### Calculated values of substitution energy and distance to the site's neighbours: silicon-doped crystals that contain selenium

Listed here are 8 silicon-doped crystals that contain selenium together with their substitution energy and distance to the site's neighbours, as calculated in MACE 0.3.16 at the MACE-MPA-0+D3(BJ) level.

| crystal | crystal structure | defect | substitution energy (eV) | mean distance to neighbours (Å) |
|---|---|---|---|---|
| Ga3InSe4 | P3m1 | Si-doped, cell of 32 atoms | 0.354 | 2.394 |
| Sb3AsTe2Se3S | Cm | Si-doped, cell of 30 atoms | 0.451 | 2.804 |
| GaSe | P6_3/mmc | Si-doped, −0.8% biaxial strain in the (0001) plane, cell of 32 atoms | 0.740 | 2.390 |
| GaInSe2 | P-6m2 | Si-doped, cell of 32 atoms | 0.848 | 2.416 |
| Ga2In2TeSe3 | P3m1 | Si-doped, cell of 32 atoms | 0.913 | 2.451 |
| Al4TeSe2S | P3m1 | Si-doped, +0.75% biaxial strain in the (0001) plane, cell of 32 atoms | 0.957 | 2.417 |
| Cu2ZnSnSe4 | I-42m | Si-doped, cell of 32 atoms | 1.766 | 2.352 |
| CdSe | wurtzite | Si-doped, cell of 36 atoms | 3.138 | 2.534 |

The distance to the site's neighbours and the substitution energy do not appear to be related in any consistent way here. Si-doped Sb3AsTe2Se3S has the largest distance to the site's neighbours in the table, at 2.804 Å, while Si-doped Cu2ZnSnSe4 has the smallest, at 2.352 Å. The 3 crystals that contain tellurium have a mean distance to the site's neighbours of 2.557 Å. For the remainder the mean is 2.417 Å.

Only neutral defects are considered, and the pure elements serve as the source and sink of atoms for their energies.